### Mean nearest-neighbour distance, band gap, work function and surface energy of films that contain strontium

For 6 films that contain strontium, we calculated the mean nearest-neighbour distance, band gap, work function and surface energy with LDA, using VASP. The results are collected in the table below.

```
crystal,crystal structure,film,mean nearest-neighbour distance (Å),band gap (eV),work function (eV),surface energy (J/m²)
Sr2CuO4(001),I4/mmm,6.0 Å,2.080,0.000,4.088,0.702
SrCuAgSi(11-20),R3m,6.3 Å,2.518,0.000,2.795,1.040
SrSi(100),Cmcm,7.1 Å,2.794,0.000,3.480,1.079
SrAgAs(11-20),P6_3/mmc,6.7 Å,2.712,0.000,4.257,1.081
SrAg2Si2(100),I4/mmm,8.6 Å,2.580,0.000,4.152,1.197
SrSi2(110),I4_1/amd,4.6 Å,2.579,0.000,3.225,0.816
```

At the top of the range in mean nearest-neighbour distance sits SrSi(100) with 2.794 Å, and at the bottom Sr2CuO4(001) with 2.080 Å. The surface energy and the mean nearest-neighbour distance broadly follow each other in this table: where one is higher, the other is mostly larger. Against the tendency, the mean nearest-neighbour distance of SrAg2Si2(100) is smaller than that of SrSi(100) (2.580 Å against 2.794 Å), even though SrAg2Si2(100) has the higher surface energy (1.197 J/m² against 1.079 J/m²).